Calculated values of outward shift of the neighbours, gap between filled and empty levels and defect formation energy for point defects in crystals that contain sulfur

Using VASP 6.6.1 with PBE, the outward shift of the neighbours, gap between filled and empty levels and defect formation energy were calculated for 8 point defects in crystals that contain sulfur, and the table below presents them side by side.

| crystal | crystal structure | defect | mean outward shift of neighbours (Å) | gap between filled and empty levels (eV) | defect formation energy (eV) |
|---|---|---|---|---|---|
| Mg2ZnTe2S | P3m1 | Te vacancy (next to 4 Mg), cell of 23 atoms | -0.3 | 0.38 | 3.18 |
| CsLiSO4 | P6_3 | O vacancy (5-fold site), cell of 27 atoms | -0.1 | 3.81 | 3.07 |
| Al5CuS8 | F-43m | Al vacancy (6-fold site), cell of 27 atoms | 0.0 | 0.00 | 4.92 |
| NaS2 | I-42d | Na vacancy (4-fold site), cell of 23 atoms | 0.1 | 0.00 | 2.70 |
| Al2SeS | Pmn2_1 | Se-on-S antisite, cell of 32 atoms | 0.1 | 1.76 | 0.40 |
| Cd5Te4S | R3m | Cd vacancy (site 2 of 5), cell of 29 atoms | 0.1 | 0.00 | 2.69 |
| GaInAg2S4 | I-4 | Ag-on-Ga antisite, cell of 32 atoms | 0.2 | 0.00 | 2.81 |
| Hg3Te2S | P3m1 | Hg-on-S antisite, cell of 24 atoms | 0.3 | 0.18 | 0.84 |

As a tendency, the crystals whose outward shift of the neighbours is larger show a lower defect formation energy, even if a few do not fit. Compare the Ag-on-Ga antisite in GaInAg2S4 with the Se-on-S antisite in Al2SeS: the Ag-on-Ga antisite in GaInAg2S4 has the larger outward shift of the neighbours, 0.2 Å against 0.1 Å, while its defect formation energy of 2.81 eV is higher than the 0.40 eV of the Se-on-S antisite in Al2SeS. The defect energies refer to neutral defects, with atoms exchanged with the pure elements.